**Distance to the site's neighbours and change in volume per atom for a set of point defects in crystals that contain molybdenum**

We calculated the distance to the site's neighbours and change in volume per atom of 8 point defects in crystals that contain molybdenum with PBE+D3(BJ), using GPAW. The results are given in the table.

```json
[
  {"crystal": "VMoSe2S2", "crystal structure": "P3m1", "defect": "As-doped, cell of 24 atoms", "mean distance to neighbours (Å)": 2.53, "change in volume (%)": -0.23},
  {"crystal": "WMoSe2S2", "crystal structure": "P-6m2", "defect": "12.5% As, +1.5% biaxial strain in the (0001) plane", "mean distance to neighbours (Å)": 2.54, "change in volume (%)": -1.14},
  {"crystal": "MoSe2", "crystal structure": "P6_3/mmc", "defect": "Fe-doped, −2% biaxial strain in the (0001) plane, cell of 24 atoms", "mean distance to neighbours (Å)": 2.45, "change in volume (%)": -0.36},
  {"crystal": "TaMoSeS3", "crystal structure": "P3m1", "defect": "8.33% As", "mean distance to neighbours (Å)": 2.53, "change in volume (%)": -0.14},
  {"crystal": "WMoSe4", "crystal structure": "P-3m1", "defect": "25% Nb", "mean distance to neighbours (Å)": 2.57, "change in volume (%)": 0.67},
  {"crystal": "WMoTe2Se2", "crystal structure": "P-6m2", "defect": "Bi-doped, cell of 24 atoms", "mean distance to neighbours (Å)": 2.81, "change in volume (%)": 1.00},
  {"crystal": "WMoS4", "crystal structure": "P-3m1", "defect": "4.17% Cl", "mean distance to neighbours (Å)": 2.51, "change in volume (%)": -0.30},
  {"crystal": "Mo2TeS3", "crystal structure": "Cm", "defect": "P-doped, cell of 24 atoms", "mean distance to neighbours (Å)": 2.43, "change in volume (%)": -3.06}
]
```

Bi-doped WMoTe2Se2 has the largest distance to the site's neighbours, at 2.81 Å, and P-doped Mo2TeS3 the smallest, at 2.43 Å. Crystals with a larger change in volume per atom mostly have a larger distance to the site's neighbours as well. WMoS4 with 4.17% Cl and WMoSe2S2 with 12.5% As go against this tendency. The change in volume per atom of WMoS4 with 4.17% Cl is larger (-0.30 % against -1.14 %), yet its distance to the site's neighbours is smaller (2.51 Å against 2.54 Å).